## Crystals that contain tin: density of states near the Fermi level and Fermi velocity

We compute the density of states near the Fermi level and Fermi velocity of 15 crystals that contain tin with PBE, using FLEUR, and collect the results in the table. The crystal structures stem from an earlier PBEsol relaxation. The formula alone fixes the mean atomic mass, so the calculations do not affect it.

| crystal | DOS within 0.2 eV of the Fermi level (states/eV per atom) | mean atomic mass (u) | mean Fermi velocity (×10⁵ m/s) |
|---|---|---|---|
| SnS2 (fluorite) | 0.93 | 60.9 | 4.2 |
| V2GeSn (Pmmm) | 0.83 | 73.3 | 3.6 |
| Ni3Sn (Fm-3m) | 0.68 | 73.7 | 4.8 |
| Mn3Sn (I4/mmm) | 0.60 | 70.9 | 2.7 |
| Si2Sn (antifluorite) | 0.59 | 58.3 | 11.0 |
| Si2Sn (P6/mmm) | 0.55 | 58.3 | 11.1 |
| Ni2CuSn (Heusler) | 0.54 | 74.9 | 6.2 |
| Ge3Sn (Fm-3m) | 0.53 | 84.1 | 12.2 |
| GeSnPbC (P3m1) | 0.50 | 102.6 | 6.6 |
| AuPdSnBi (P3m1) | 0.41 | 157.8 | 9.2 |
| AuSn2 (I4/mmm) | 0.34 | 144.8 | 9.8 |
| MgAuSn (half-Heusler) | 0.34 | 113.3 | 10.1 |
| InCu2Sn (P-6m2) | 0.33 | 90.2 | 10.8 |
| InCuAuSn (P3m1) | 0.33 | 123.5 | 10.7 |
| AgAu2Sn (F-43m) | 0.27 | 155.1 | 9.4 |

Where the mean atomic mass is higher, the density of states near the Fermi level is usually lower. An exception is V2GeSn, whose mean atomic mass of 73.3 u is higher than that of Si2Sn (P6/mmm) (58.3 u), while its density of states near the Fermi level, 0.83 states/eV per atom, is higher than that of Si2Sn (P6/mmm), 0.55 states/eV per atom. SnS2 shows the highest density of states near the Fermi level in the table (0.93 states/eV per atom), while AgAu2Sn shows the lowest (0.27 states/eV per atom).